Maximum gap near the Fermi level, change in volume per atom, substitution energy and distance to the site's neighbours for a set of tin-doped crystals that contain sulfur

For 7 tin-doped crystals that contain sulfur, we calculated the maximum gap near the Fermi level, change in volume per atom, substitution energy and distance to the site's neighbours with PBEsol, using VASP 6.6.1. The results are collected in the table.

```
crystal    crystal structure                      defect  max. gap near the Fermi level (eV)  change in volume (%)  substitution energy (eV)  mean distance to neighbours (Å)
Zn2GaCuS4              I-42m  Sn-doped, cell of 32 atoms                                 0.6                 2.540                       1.8                             2.56
AlInS3                   R-3  Sn-doped, cell of 30 atoms                                 0.9                 3.023                       2.5                             2.61
MgIn2S4             I4_1/amd  Sn-doped, cell of 28 atoms                                 0.9                 0.569                       0.8                             2.67
Ir2SbAsS2               P2_1  Sn-doped, cell of 24 atoms                                 1.0                 0.056                       0.9                             2.56
LiAlS2                   R3m  Sn-doped, cell of 28 atoms                                 1.1                 3.240                       2.1                             2.64
Na3AsS4                I-43m  Sn-doped, cell of 32 atoms                                 1.5                 0.683                       0.4                             2.40
LiZnPS4                  I-4  Sn-doped, cell of 35 atoms                                 2.6                 1.955                       1.4                             2.39
```

With 3.240 %, the change in volume per atom of Sn-doped LiAlS2 is the largest in this table. The change in volume per atom of Sn-doped Ir2SbAsS2, 0.056 %, is the smallest. Crystals with a higher substitution energy tend to have a larger change in volume per atom as well. One exception is Sn-doped Ir2SbAsS2, whose substitution energy of 0.9 eV is higher than the 0.4 eV of Sn-doped Na3AsS4, whilst its change in volume per atom, 0.056 %, is smaller than 0.683 %. The defects are neutral, and their energies are given for atoms exchanged with the pure elements.